**Calculated lattice parameter a and formation energy of crystals of space group P2/m that contain nitrogen**

Calculated values of lattice parameter a and formation energy are given below for 10 crystals of space group P2/m that contain nitrogen. All calculations were performed with PBE in VASP.

| crystal | a (Å) | formation energy (eV/atom) |
|---|---|---|
| WMo7N8 | 4.9561 | -0.3931 |
| HfWMo2N4 | 4.9921 | -0.6309 |
| HfV2MoN4 | 4.9628 | -0.9304 |
| ZrTi2VC2N2 | 5.3291 | -1.1814 |
| YSc2Al3N6 | 5.5399 | -1.2773 |
| Hf2TiCrN4 | 5.2549 | -1.3863 |
| Y2ScAlN4 | 5.6785 | -1.4660 |
| Hf2TiTaN4 | 5.4058 | -1.5356 |
| HfTi2NbN4 | 5.3505 | -1.5528 |
| Zr2HfN3 | 5.6108 | -1.7641 |

The lattice parameter a ranges from 4.9561 Å for WMo7N8 to 5.6785 Å for Y2ScAlN4. Where the formation energy is higher, the lattice parameter a is usually smaller. Not all crystals follow this pattern. For YSc2Al3N6, the formation energy is -1.2773 eV/atom and thus higher than the -1.5528 eV/atom of HfTi2NbN4, while the lattice parameter a of YSc2Al3N6 (5.5399 Å) is larger than that of HfTi2NbN4 (5.3505 Å). The 3 crystals that contain molybdenum have a mean lattice parameter a of 4.9703 Å, against 5.4528 Å for the remaining crystals.